# Single layers: effective electron mass and effective hole mass

Each row of the table is one of 9 single layers. The columns give the effective electron mass and effective hole mass from rev-vdW-DF2 calculations. VASP was used for all of them.

```
crystal    electron mass (mₑ)  hole mass (mₑ)
GaTe                     0.30            0.33
PdPtSe2S2                0.83            0.92
MgPbO2                   0.46            0.82
SnS2                     0.38            0.47
SnO2                     0.35            3.60
SnO                      0.55            0.99
SnSe2                    0.33            0.36
PtSnSe4                  0.44            0.42
GeSb2Te3S                0.11            0.21
```

A larger effective electron mass usually means a larger effective hole mass in this table. The link is a tendency, not an exact one. Compare MgPbO2 with SnO2. The effective electron mass of MgPbO2 is larger, 0.46 mₑ against 0.35 mₑ. But the effective hole mass of MgPbO2 is smaller, 0.82 mₑ against 3.60 mₑ.

The effective hole mass is largest for SnO2 (3.60 mₑ). It is smallest for GeSb2Te3S (0.21 mₑ). The mean effective hole mass is 1.80 mₑ for the 3 crystals that contain oxygen. It is 0.45 mₑ for the others.